Each of the 10 crystals of space group P-43m that contain fluorine below appears with its band gap, density and lattice parameter a. The values come from calculations with r2SCAN in VASP 6.6.1.

| crystal | band gap (eV) | density (g/cm³) | a (Å) |
|---|---|---|---|
| Ca4H7F | 1.55 | 1.94 | 5.43 |
| CaHF | 4.16 | 2.48 | 5.44 |
| Ca4Cl5F3 | 5.78 | 2.59 | 6.32 |
| Ca4H3F5 | 5.35 | 2.66 | 5.44 |
| Mg4Cl5F3 | 4.29 | 2.71 | 5.88 |
| Sr4H7F | 1.90 | 3.13 | 5.85 |
| Sr4Cl5F3 | 5.80 | 3.32 | 6.64 |
| AlCuF4 | 0.87 | 3.40 | 4.33 |
| Sr4H3F5 | 5.13 | 3.80 | 5.81 |
| Au4NF | 0.00 | 12.13 | 4.83 |

In this set, the density does not follow the band gap in any recognizable way. The density shows no steady trend as one element descends its group: Mg4Cl5F3 2.71 g/cm³, Ca4Cl5F3 2.59 g/cm³, Sr4Cl5F3 3.32 g/cm³.